# Table of outward shift of the neighbours, defect formation energy and gap between filled and empty levels: selenium vacancies

Below are the outward shift of the neighbours, defect formation energy and gap between filled and empty levels of 13 selenium vacancies, all calculated in VASP at the rev-vdW-DF2 level.

<table>
<tr><th>crystal</th><th>crystal structure</th><th>defect</th><th>mean outward shift of neighbours (Å)</th><th>defect formation energy (eV)</th><th>gap between filled and empty levels (eV)</th></tr>
<tr><td>GeSb2Se4</td><td>–</td><td>Se vacancy (site 3 of 4), sheet, cell of 27 atoms</td><td>-0.153</td><td>1.67</td><td>0.000</td></tr>
<tr><td>Ge3SnTe2Se2</td><td>R3m</td><td>Se vacancy (next to 3 Ge and 3 Sn), cell of 31 atoms</td><td>-0.137</td><td>2.38</td><td>0.000</td></tr>
<tr><td>Ge2SnTe2Se</td><td>P3m1</td><td>Se vacancy, cell of 23 atoms</td><td>-0.122</td><td>2.36</td><td>0.000</td></tr>
<tr><td>GeSnSe2S2</td><td>C2/m</td><td>Se vacancy, cell of 35 atoms</td><td>0.237</td><td>0.99</td><td>0.000</td></tr>
<tr><td>W3MoTe4Se4</td><td>P3m1</td><td>Se vacancy (site 4 of 4), cell of 35 atoms</td><td>-0.043</td><td>3.58</td><td>0.000</td></tr>
<tr><td>W3MoTe3Se5</td><td>P3m1</td><td>Se vacancy (site 2 of 5), cell of 35 atoms</td><td>0.023</td><td>3.27</td><td>0.016</td></tr>
<tr><td>GeBiSbSe4</td><td>R3m</td><td>Se vacancy (next to 3 Ge and 3 Sb), cell of 27 atoms</td><td>-0.086</td><td>1.80</td><td>0.102</td></tr>
<tr><td>WMo3Te3Se5</td><td>P3m1</td><td>Se vacancy (site 2 of 5), cell of 35 atoms</td><td>-0.137</td><td>3.23</td><td>0.323</td></tr>
<tr><td>Sn2SeS3</td><td>Cm</td><td>Se vacancy (site 2 of 2), cell of 23 atoms</td><td>0.015</td><td>1.28</td><td>0.525</td></tr>
<tr><td>WSe2</td><td>P6_3/mmc</td><td>Se vacancy, −4.5% biaxial strain in the (0001) plane, cell of 23 atoms</td><td>-0.074</td><td>2.12</td><td>0.618</td></tr>
<tr><td>WMoSe3S</td><td>P3m1</td><td>Se vacancy (site 2 of 3), cell of 23 atoms</td><td>-0.081</td><td>2.93</td><td>0.619</td></tr>
<tr><td>W3MoSe8</td><td>P-6m2</td><td>Se vacancy (site 3 of 4), cell of 35 atoms</td><td>-0.085</td><td>3.06</td><td>0.687</td></tr>
<tr><td>WMo3Se8</td><td>P-6m2</td><td>Se vacancy (site 1 of 4), cell of 35 atoms</td><td>-0.086</td><td>3.06</td><td>0.747</td></tr>
</table>

For the 5 crystals that contain germanium, the gap between filled and empty levels averages 0.020 eV. For the others it averages 0.442 eV. Sorting by gap between filled and empty levels gives no clear order in defect formation energy. The defects are neutral, and their energies are for atoms exchanged with the pure elements.